The table lists the band gap, mean nearest-neighbour distance and refractive index of 10 crystals that contain tantalum, calculated with r2SCAN+D3(BJ)-ATM in the unnamed code.

| crystal | band gap (eV) | mean nearest-neighbour distance (Å) | long-wavelength refractive index |
|---|---|---|---|
| TaCuAg2Te4 (P-42m) | 1.3 | 2.6243 | 2.70 |
| TaAgO3 (R-3c) | 2.3 | 2.0753 | 2.44 |
| CsTaO3 (cubic perovskite) | 2.3 | 2.2216 | 2.38 |
| KTaO3 (cubic perovskite) | 2.6 | 2.1568 | 2.21 |
| LiTaO3 (R3c) | 4.4 | 1.9326 | 2.15 |
| Ba2ScTaO6 (Fm-3m) | 3.6 | 2.1895 | 2.13 |
| BaCaScTaO6 (F-43m) | 3.7 | 2.1662 | 2.11 |
| Sr2TaAlO6 (Fm-3m) | 4.2 | 2.0829 | 2.00 |
| Ba3TaNbO8 (R3m) | 5.3 | 2.0278 | 1.88 |
| Ba3Ta2O8 (R-3m) | 5.3 | 2.0284 | 1.87 |

There is a tendency for the refractive index to be lower where the band gap is larger. LiTaO3 and BaCaScTaO6 run against this tendency. LiTaO3 has the larger band gap of the two (4.4 eV against 3.7 eV), yet its refractive index is higher (2.15 against 2.11).